**Calculated maximum gap near the Fermi level, maximum atomic spin moment and maximum shift of a host atom of point defects in crystals that contain oxygen**

The table below lists the maximum gap near the Fermi level, maximum atomic spin moment and maximum shift of a host atom of 15 point defects in crystals that contain oxygen, all calculated with LDA in VASP 6.6.1.

```
crystal,crystal structure,defect,max. gap near the Fermi level (eV),max. spin moment of an atom (μB),max. shift of a host atom (Å)
Li2TaNbO6,R3,"Nb vacancy, cell of 39 atoms",2.41,0.78,0.603
Mg2TiGeO6,R3,"Mg vacancy (site 1 of 2), cell of 39 atoms",3.22,0.17,0.147
GaInO3,R3c,"In vacancy, cell of 39 atoms",1.91,0.34,0.232
NaIO4,I4_1/a,"I vacancy, cell of 23 atoms",0.42,0.40,1.965
HfGeSn2O8,Cmm2,"Sn vacancy (site 2 of 2), cell of 23 atoms",2.36,0.56,0.374
ScZnAlO4,Imma,"Zn-on-Sc antisite, cell of 28 atoms",3.04,0.14,0.030
SiO2,P4_12_12,"Si vacancy, cell of 23 atoms",3.58,0.76,0.611
MgTiBi2O6,R3,"Bi vacancy (site 2 of 2), cell of 29 atoms",1.78,0.17,0.459
Li2TaSbO6,R3,"Li vacancy (site 1 of 2), cell of 39 atoms",3.16,0.12,0.116
YClO,P4/nmm,"Cl vacancy, cell of 23 atoms",3.44,0.07,0.131
MgZnO2,P-4m2,"Mg vacancy, cell of 31 atoms",2.01,0.24,0.199
Mg2AlGa3O8,Imm2,"Ga vacancy (6-fold site), cell of 27 atoms",3.13,0.37,0.186
Sr3ZrTi2O9,P-3m1,"Ti vacancy, cell of 29 atoms",2.14,0.47,0.311
Ba2CaWO6,I4/m,"Ba vacancy, cell of 29 atoms",2.87,0.23,0.294
MgO,P4_2/mnm,"Mg vacancy, cell of 31 atoms",3.34,0.34,0.334
```

The maximum shift of a host atom ranges from 0.030 Å for the Zn-on-Sc antisite in ScZnAlO4 to 1.965 Å for the I vacancy in NaIO4. If the crystals are compared in pairs, the one with the larger maximum atomic spin moment mostly has the larger maximum shift of a host atom too. The Ga vacancy in Mg2AlGa3O8 and the Bi vacancy in MgTiBi2O6 show that the rule can fail. The maximum atomic spin moment is larger for the Ga vacancy in Mg2AlGa3O8 (0.37 μB) than for the Bi vacancy in MgTiBi2O6 (0.17 μB), whereas the maximum shift of a host atom is smaller for the Ga vacancy in Mg2AlGa3O8 (0.186 Å) than for the Bi vacancy in MgTiBi2O6 (0.459 Å).